### Mean nearest-neighbour distance and density of crystals that contain lithium

Below are calculated values of the mean nearest-neighbour distance and density for 16 crystals that contain lithium, obtained with PET-OMAD-S in UPET.

| crystal | structure | mean nearest-neighbour distance (Å) | density (g/cm³) |
|---|---|---|---|
| LiW2O4 | spinel | 1.857 | 10.299 |
| LiHf2BiO6 | P4/mmm | 2.185 | 8.322 |
| Li2ScTaSe4 | P2/m | 2.638 | 6.182 |
| Li2NbBiSe6 | R-3 | 2.602 | 5.951 |
| LiNiO2 | I4_1/amd | 1.899 | 5.080 |
| LiGaAs | P6_3/mmc | 2.689 | 4.982 |
| Li2Zn2AlSb | R3m | 2.652 | 4.454 |
| Li2Zn2PN | P-4m2 | 2.230 | 4.256 |
| LiAgS2 | Pnnm | 2.435 | 4.235 |
| Li4I3Cl | Pm-3m | 2.872 | 3.888 |
| K4Li4Te3S | I4mm | 2.882 | 3.044 |
| Na7LiO4 | P-43m | 2.333 | 2.382 |
| Na3Li5O4 | P-43m | 2.135 | 2.200 |
| NaLiCl2 | P4/mmm | 2.687 | 2.152 |
| Li2S | Pnma | 2.412 | 1.811 |
| Li2HF | C2/m | 1.990 | 1.755 |

Across this set, knowing the mean nearest-neighbour distance of a crystal says little about its density. The largest mean nearest-neighbour distance in the table belongs to K4Li4Te3S, at 2.882 Å, while LiW2O4 has the smallest, at 1.857 Å.